Using VASP at the r2SCAN level, the maximum atomic spin moment and density of states near the Fermi level were worked out for 10 point defects in crystals that contain titanium, as the table shows. Before these calculations, the crystal structures had been relaxed with PBEsol.

```
crystal    crystal structure                                            defect  max. spin moment of an atom (μB)  DOS within 0.4 eV of the Fermi level (states/eV per atom)
TiWCN                   P3m1                                            25% Zr                               0.8                                                        0.2
SrTiCuH6               F-43m               Ti-on-Sr antisite, cell of 36 atoms                               1.9                                                        0.2
Sr2TiReO6              Fm-3m                        Ca-doped, cell of 40 atoms                               1.8                                                        0.2
HfTiV2O8                Cmm2  Ti-on-V antisite (site 1 of 2), cell of 24 atoms                               1.1                                                        0.3
TiHClO                  Pmm2                                            25% Te                               1.4                                                        0.3
TiAlCo2              Heusler                        Ir-doped, cell of 32 atoms                               0.9                                                        0.3
Ti2CrN3                P-3m1                        Nb-doped, cell of 24 atoms                               2.5                                                        0.4
TiAlCoPt                Pmmm                                            25% Ni                               1.4                                                        0.5
TiAu2                 I4/mmm                        Nb-doped, cell of 27 atoms                               0.5                                                        0.5
TiCo2            cubic Laves                        Fe-doped, cell of 24 atoms                               2.3                                                        1.1
```

There was no obvious pattern connecting the maximum atomic spin moment to the density of states near the Fermi level in this set. Among these crystals, Nb-doped Ti2CrN3 had the largest maximum atomic spin moment, at 2.5 μB, and Nb-doped TiAu2 the smallest, at 0.5 μB.